For 8 films with (001) faces that contain silicon, the density of states near the Fermi level and work function were calculated with PBEsol using VASP, and the results are given below.

| crystal | crystal structure | film | DOS within 0.2 eV of the Fermi level (states/eV per atom) | work function (eV) |
|---|---|---|---|---|
| PdW2Si2Ge(001) | – | 12 Å, Pd at the surface | 0.69 | 4.9 |
| TiSi(001) | Pnma | 12.4 Å | 0.78 | 4.1 |
| Ni4PtSi5(001) | – | 14 Å, Pt at the surface | 0.33 | 4.7 |
| CoNi2IrSi2Ge2(001) | – | 9 Å, Ir at the surface | 0.34 | 4.6 |
| TaSiGe(001) | C2 | 6.7 Å | 0.77 | 4.3 |
| ScSi(001) | Cmcm | 5.5 Å | 1.06 | 3.7 |
| CoNiSi4(001) | C2/m | 19.3 Å | 0.29 | 5.1 |
| Ba3Ca2Si5(001) | – | 10 Å, Ca at the surface | 0.75 | 3.5 |

At the upper end of the range of density of states near the Fermi level lies ScSi(001) with 1.06 states/eV per atom. At the lower end lies CoNiSi4(001) with 0.29 states/eV per atom. In general, a larger work function goes with a lower density of states near the Fermi level in this table, although the relation does not hold for every pair. An exception to this tendency is TiSi(001): its work function is larger than that of Ba3Ca2Si5(001) (4.1 eV against 3.5 eV), yet its density of states near the Fermi level is higher (0.78 states/eV per atom against 0.75 states/eV per atom). The 3 crystals that contain nickel have a mean density of states near the Fermi level of 0.32 states/eV per atom, the remaining ones a mean of 0.81 states/eV per atom.